Calculated net spin moment per atom, density of states near the Fermi level and Fermi velocity of crystals of two elements

Here the net spin moment per atom, density of states near the Fermi level and Fermi velocity of 19 crystals of two elements are shown. Each value was calculated in VASP 6.6.1, with revTPSS as the method. The structures were not relaxed in these calculations. They had already been relaxed with PBEsol.

```
crystal	structure	net moment per atom (μB)	DOS within 0.2 eV of the Fermi level (states/eV per atom)	mean Fermi velocity (×10⁵ m/s)
CoPt	WC type	1.120	0.9	3.96
HoAs	rock salt	1.979	0.5	1.40
Ni3Pd	Pmmm	0.590	1.5	2.42
VPd3	I4/mmm	0.129	0.8	3.09
MnFe	Cmme	1.502	1.3	2.45
FeNi3	R-3m	1.130	1.1	2.96
MnBi	NiAs type	1.744	0.4	5.79
CoAg	WC type	0.893	0.7	4.79
CoCu3	Imm2	0.331	0.8	2.93
FePd3	R-3m	0.983	0.9	3.88
CoCu	WC type	0.794	0.7	4.10
MnAl	P4/mmm	1.165	0.5	4.83
CoAg3	Imm2	0.479	0.6	3.81
FeNi	R-3m	1.613	0.8	3.70
FeNi	P4/nmm	1.538	0.8	3.28
MnSb	NiAs type	1.531	0.6	4.05
CoAg	P3m1	0.853	0.5	4.94
MnAs	NiAs type	1.360	0.6	3.60
FeNi3	Cmmm	1.181	1.0	3.06
```

The smallest net spin moment per atom in this set, 0.129 μB, belongs to VPd3, and the largest net spin moment per atom, 1.979 μB, belongs to HoAs. From these values, no clear connection between density of states near the Fermi level and net spin moment per atom can be drawn.